# Record of minimum optical phonon frequency, volume per atom and maximum zone-centre phonon frequency without LO shift for crystals of the Cu3Au type that contain molybdenum

Runs in MACE 0.3.16 with MACE-MPA-0 gave the minimum optical phonon frequency, volume per atom and maximum zone-centre phonon frequency without LO shift of the 7 crystals of the Cu3Au type that contain molybdenum listed in the table.

| crystal | min. optical phonon at Γ (cm⁻¹) | volume per atom (Å³) | max. phonon at Γ, no LO shift (cm⁻¹) |
|---|---|---|---|
| PdMo3 | 130 | 15.62 | 201.3 |
| NiMo3 | 120 | 14.44 | 202.7 |
| AgMo3 | 117 | 15.94 | 201.0 |
| Ir3Mo | 105 | 14.57 | 145.0 |
| PtMo3 | 90 | 15.66 | 147.4 |
| NbMo3 | 70 | 17.15 | 218.9 |
| TaMo3 | 46 | 17.04 | 190.9 |

Of the crystals in the table, NbMo3 had the largest volume per atom (17.15 Å³) and NiMo3 the smallest volume per atom (14.44 Å³). Crystals with a higher minimum optical phonon frequency mostly had a smaller volume per atom. Against this tendency, the volume per atom of PdMo3 (15.62 Å³) was larger than that of NiMo3 (14.44 Å³), even though PdMo3 had the higher minimum optical phonon frequency (130 cm⁻¹ against 120 cm⁻¹).